# Record of minimum direct gap and effective hole mass for crystals of three elements

This entry records the minimum direct gap and effective hole mass of 10 crystals of three elements. The values came from r2SCAN calculations run in VASP. The crystal structures had been relaxed with r2SCAN+D3(BJ) before these calculations. The column for mean atomic mass came from the chemical formula alone, not from any calculation.

```
crystal,structure,minimum direct gap (eV),mean atomic mass (u),hole mass (mₑ)
MoTeSe,P6_3mc,1.3,101,1.060
ZrNCl,R-3m,2.5,47,0.962
Mo2Se3S,Imm2,1.2,77,0.862
W2Se3S,Cm,1.6,106,0.799
Zr2HfS6,P-3m1,1.8,61,0.788
ZnSn5O6,Pm,1.9,63,0.766
HfSn2S6,C2/m,1.5,68,0.755
ZrPtS4,P2/m,1.1,69,0.638
Mg2SO4,P2/c,1.4,21,0.482
Hf2Se3S,P3m1,1.6,104,0.281
```

No clear tendency linked the effective hole mass to the minimum direct gap among these crystals. For the 7 crystals that contain sulfur, the mean effective hole mass came to 0.658 mₑ. For the remaining crystals it came to 0.929 mₑ. Of the crystals in the table, MoTeSe had the largest effective hole mass (1.060 mₑ) and Hf2Se3S the smallest effective hole mass (0.281 mₑ).